### The gap between filled and empty levels, outward shift of the neighbours, defect formation energy and maximum shift of a host atom of point defects in crystals that contain gallium

Calculations with PBEsol in VASP 6.6.1 supplied the gap between filled and empty levels, outward shift of the neighbours, defect formation energy and maximum shift of a host atom of the 8 point defects in crystals that contain gallium shown in the table.

| crystal | crystal structure | defect | gap between filled and empty levels (eV) | mean outward shift of neighbours (Å) | defect formation energy (eV) | max. shift of a host atom (Å) |
|---|---|---|---|---|---|---|
| Ga3InO6 | R3 | Ga vacancy (site 2 of 3), cell of 39 atoms | 0.00 | 0.170 | 9.1 | 0.2 |
| AlGaIn2N4 | P3m1 | In-on-Ga antisite (site 2 of 2), cell of 48 atoms | 0.18 | 0.161 | 1.0 | 0.2 |
| GaInN2 | P3m1 | N-on-Ga antisite, cell of 36 atoms | 0.19 | 0.113 | 6.1 | 0.3 |
| ScAlGa2O6 | Cm | Sc-on-Ga antisite (site 2 of 2), cell of 30 atoms | 3.54 | 0.058 | -3.9 | 0.2 |
| GaAlP2 | Pmn2_1 | P-on-Ga antisite, +1.5% biaxial strain in the (001) plane, cell of 32 atoms | 0.00 | 0.038 | 2.6 | 0.1 |
| Al3GaAs2P2 | Cm | P-on-As antisite (next to 2 Al and 2 Ga), cell of 32 atoms | 1.36 | -0.066 | -0.2 | 0.1 |
| ScAlGa2N4 | P-42m | Al-on-Sc antisite, cell of 32 atoms | 2.54 | -0.142 | 0.0 | 0.1 |
| Al2GaSb3 | P3m1 | Ga vacancy, cell of 23 atoms | 0.00 | -0.299 | 2.1 | 0.4 |

- In most pairs of crystals, the one whose defect formation energy is higher has the smaller gap between filled and empty levels.
- One departure from the trend concerns the N-on-Ga antisite in GaInN2 and the Ga vacancy in Al2GaSb3. The defect formation energy is 6.1 eV for the N-on-Ga antisite in GaInN2 and 2.1 eV for the Ga vacancy in Al2GaSb3, while the gap between filled and empty levels is 0.19 eV and 0.00 eV respectively, so the gap between filled and empty levels of the N-on-Ga antisite in GaInN2 is larger.
- The 3 crystals that contain indium have a mean gap between filled and empty levels of 0.12 eV. For the others, the mean is 1.49 eV.

Each defect is neutral, and its energy is calculated for atoms exchanged with the pure elements.